## Sheets that contain bromine compared by mean nearest-neighbour distance and maximum atomic spin moment

This table contains calculated values of mean nearest-neighbour distance and maximum atomic spin moment for 12 sheets that contain bromine. All calculations were done in SIESTA 5.4.2 using PBE.

| crystal | mean nearest-neighbour distance (Å) | max. spin moment of an atom (μB) |
|---|---|---|
| CrFeBr6 | 2.5352 | 3.80 |
| RuBr3 | 2.5265 | 0.75 |
| CrCoS2Br2 | 2.3536 | 2.80 |
| NiIBr | 2.6414 | 1.34 |
| NiBr2 | 2.5525 | 1.40 |
| CoBrCl | 2.4956 | 2.52 |
| Cr3CoS4Br4 | 2.3823 | 2.85 |
| CrCo3S4Br4 | 2.3290 | 2.74 |
| MnFeBr4 | 2.6652 | 4.53 |
| TiBr3 | 2.5646 | 0.98 |
| NiBrCl | 2.4638 | 1.42 |
| FeBr2 | 2.6346 | 3.57 |

The largest mean nearest-neighbour distance in the table is that of MnFeBr4, 2.6652 Å, and the smallest is that of CrCo3S4Br4, 2.3290 Å. No clear relation between the maximum atomic spin moment and the mean nearest-neighbour distance can be seen in this table.